Below are 13 crystals that contain carbon. For each one the table gives the Poisson's ratio, Young's modulus and bulk modulus, as calculated with MACE-MPA-0 in MACE.

```
crystal            Poisson's ratio  Young's modulus (GPa)  bulk modulus (GPa)
ZrHf3C4 (Pm-3m)             0.2145                  485.6               283.5
Hf3NbC4 (Pm-3m)             0.2195                  497.4               295.6
GeC (zinc blende)           0.2381                  284.3               180.9
Zr6CN5 (Cmmm)               0.2510                  367.5               246.0
MgCO3 (R-3c)                0.2629                  152.4               107.1
Zr3VCN3 (Amm2)              0.2740                  307.6               226.9
Si5Ge2C3 (Cm)               0.3049                  152.7               130.4
GePb3C2 (Imm2)              0.3130                   67.2                59.9
Y2Re4Si2BC (C2/m)           0.3401                  169.6               176.8
Ge3SnPb3C (Amm2)            0.3468                   46.0                50.1
SrC2 (I4/mmm)               0.3632                   51.7                63.0
HfMoCN (P-6)                0.3856                  165.2               240.6
Hf2Ta3C5 (Cm)               0.4024                  139.3               237.8
```

There is a general tendency for the Poisson's ratio to be lower in crystals whose Young's modulus is higher. Exceptions exist. For HfMoCN, the Young's modulus is 165.2 GPa and the Poisson's ratio 0.3856, for GePb3C2 they are 67.2 GPa and 0.3130, so the Young's modulus of HfMoCN is higher while its Poisson's ratio is higher. Likewise, the Young's modulus of Y2Re4Si2BC (169.6 GPa) is higher than that of MgCO3 (152.4 GPa), yet the Poisson's ratio of Y2Re4Si2BC is higher, at 0.3401 against 0.2629. Of the crystals listed, 3 contain zirconium. Their mean Poisson's ratio is 0.2465, while the others have a mean of 0.3176. At the top end of the Poisson's ratio range sits Hf2Ta3C5 with 0.4024, and at the bottom end sits ZrHf3C4 with 0.2145. These calculations do not tell us whether all of these crystals can actually be made, and some of them exist only on paper.